### Calculated lattice parameter b, lattice parameter a and density for crystals of space group Ibam that contain sulfur

For 7 crystals of space group Ibam that contain sulfur we calculated the lattice parameter b, lattice parameter a and density with MACE-MPA-0 in MACE, and the table collects the results. The column with the mean atomic mass needs no calculation at all. You can read it off the formula.

| crystal | b (Å) | a (Å) | mean atomic mass (u) | density (g/cm³) |
|---|---|---|---|---|
| Cs2MnS2 | 13.99 | 7.383 | 77 | 3.74 |
| Sr2SI2 | 12.75 | 8.087 | 92 | 3.81 |
| Rb2MnS2 | 13.18 | 7.075 | 58 | 3.17 |
| Sr2SBr2 | 11.71 | 7.834 | 73 | 3.31 |
| K2MnS2 | 12.69 | 6.946 | 39 | 2.33 |
| Sr2SCl2 | 11.05 | 7.618 | 56 | 2.67 |
| Na2ZnS2 | 11.14 | 6.471 | 35 | 2.70 |

Of all the crystals here, Sr2SI2 has the largest lattice parameter a, at 8.087 Å, and Na2ZnS2 has the smallest, at 6.471 Å. The mean atomic mass and the lattice parameter a mostly go up together here. Where the mean atomic mass is higher, the lattice parameter a is usually larger too.

Cs2MnS2 and Sr2SBr2 go against the trend. Cs2MnS2 has the higher mean atomic mass of the two (77 u versus 73 u), but its lattice parameter a of 7.383 Å is smaller than the 7.834 Å we get for Sr2SBr2. Group the crystals into those that contain strontium, 3 of them, and the others. The mean lattice parameter a is 7.846 Å for the first group and 6.969 Å for the second. Going down a group gives a clean trend here: K2MnS2 6.946 Å, Rb2MnS2 7.075 Å, Cs2MnS2 7.383 Å. The lattice parameter a goes up each time.